Crystals that contain tungsten: maximum zone-centre phonon frequency without LO shift, elastic constant C12 and formation energy

We calculated the maximum zone-centre phonon frequency without LO shift, elastic constant C12 and formation energy for 8 crystals that contain tungsten, using SevenNet-l3i5 in SevenNet, and collected the results in the table that follows.

\begin{tabular}{lrrrr}
\hline
crystal & structure & max. phonon at Γ, no LO shift (cm⁻¹) & C12 (GPa) & formation energy (eV/atom) \\
\hline
Ti4AlW2Sn & R-3m & 333.20 & 136.41 & -0.20 \\
TaAl5CuW & P4/mmm & 356.06 & 172.36 & -0.19 \\
CoPt2W2Si4 & P3m1 & 438.71 & 155.01 & -0.14 \\
Ti2TaW & F-43m & 216.67 & 165.85 & -0.11 \\
Al6CuW & P4/mmm & 348.10 & 120.28 & -0.09 \\
WMoC & I-4m2 & 665.22 & 189.71 & -0.05 \\
Co7W & P4/mmm & 245.54 & 178.97 & -0.04 \\
NiWGe & I4mm & 249.95 & 191.24 & 0.09 \\
\hline
\end{tabular}

Looking across the table, a higher elastic constant C12 tends to come with a higher formation energy. An exception is TaAl5CuW: its elastic constant C12 is higher than that of Al6CuW (172.36 GPa against 120.28 GPa), yet its formation energy is lower (-0.19 eV/atom against -0.09 eV/atom).